# Elastic constant C33 and estimated Vickers hardness of crystals that contain carbon

This table lists the elastic constant C33 and estimated Vickers hardness of 8 crystals that contain carbon. All values were calculated with PET-OMAD-S in UPET.

```json
[
  {"crystal": "GeSn4C", "structure": "P3m1", "C33 (GPa)": 110.0, "estimated Vickers hardness (GPa)": 2.59},
  {"crystal": "GeSn4C3", "structure": "P-4m2", "C33 (GPa)": 145.3, "estimated Vickers hardness (GPa)": 7.31},
  {"crystal": "Si5C", "structure": "I-4m2", "C33 (GPa)": 187.2, "estimated Vickers hardness (GPa)": 9.44},
  {"crystal": "Si13C", "structure": "R3", "C33 (GPa)": 198.4, "estimated Vickers hardness (GPa)": 9.04},
  {"crystal": "Si3C", "structure": "P-3m1", "C33 (GPa)": 310.3, "estimated Vickers hardness (GPa)": 7.70},
  {"crystal": "SnC3", "structure": "P-4m2", "C33 (GPa)": 421.3, "estimated Vickers hardness (GPa)": 18.03},
  {"crystal": "Si3SnC4", "structure": "R3m", "C33 (GPa)": 454.4, "estimated Vickers hardness (GPa)": 20.51},
  {"crystal": "GeC3", "structure": "P-4m2", "C33 (GPa)": 637.2, "estimated Vickers hardness (GPa)": 33.62}
]
```

Across the table, a higher elastic constant C33 tends to go with a higher estimated Vickers hardness. Compare Si3C with Si5C. Although Si3C has the higher elastic constant C33 (310.3 GPa, against 187.2 GPa), its estimated Vickers hardness of 7.70 GPa is lower than the 9.44 GPa of Si5C. GeC3 has the highest elastic constant C33 in the table, at 637.2 GPa. The lowest elastic constant C33 belongs to GeSn4C, at 110.0 GPa.